Table of elastic constant C13, mean nearest-neighbour distance and bulk modulus for crystals that contain zirconium

Using MACE with MACE-MPA-0+D3(BJ), I obtained elastic constant C13, mean nearest-neighbour distance and bulk modulus for 17 crystals that contain zirconium. These are listed in the table.

```
crystal              C13 (GPa)  mean nearest-neighbour distance (Å)  bulk modulus (GPa)
CsZr2BiO6 (P4/mmm)       94.64                                 2.25              155.98
Sr2ZrSnO6 (P4/m)         90.89                                 2.18              146.64
ZrSiS (P4/nmm)           83.47                                 2.59              161.13
Zr3Si3N8 (P-6)           78.55                                 1.83              114.20
BaSrZrSnO6 (P4/mmm)      76.04                                 2.24              148.07
Ca2ZrPbO6 (P4/mmm)       71.52                                 2.25              145.56
ZrSiSe (P4/nmm)          65.99                                 2.68              129.76
ZrHfO4 (P-4m2)           64.69                                 2.07              187.76
ZrPtS4 (P3m1)            15.63                                 2.47               48.72
ZrTiSe2S2 (P3m1)         15.42                                 2.53               44.11
Zr5SeS9 (P3m1)           15.03                                 2.57               45.14
ZrPtS4 (P-3m1)           14.06                                 2.48               43.46
Zr2SeS3 (P3m1)           11.47                                 2.58               41.18
ZrSeS (P3m1)              8.14                                 2.60               35.28
ZrHf4Se10 (P-3m1)         5.54                                 2.67               30.75
ZrSn3Se8 (P-3m1)          5.09                                 2.71               26.43
ZrSe2 (CdI2 type)         4.63                                 2.69               30.15
```

I find the highest bulk modulus for ZrHfO4 (187.76 GPa) and the lowest for ZrSn3Se8 (26.43 GPa). The bulk modulus and the elastic constant C13 tend to rise together: a higher bulk modulus usually comes with a higher elastic constant C13. An exception is ZrHfO4: its bulk modulus (187.76 GPa) is higher than that of Sr2ZrSnO6 (146.64 GPa), yet its elastic constant C13 (64.69 GPa) is lower than that of Sr2ZrSnO6 (90.89 GPa).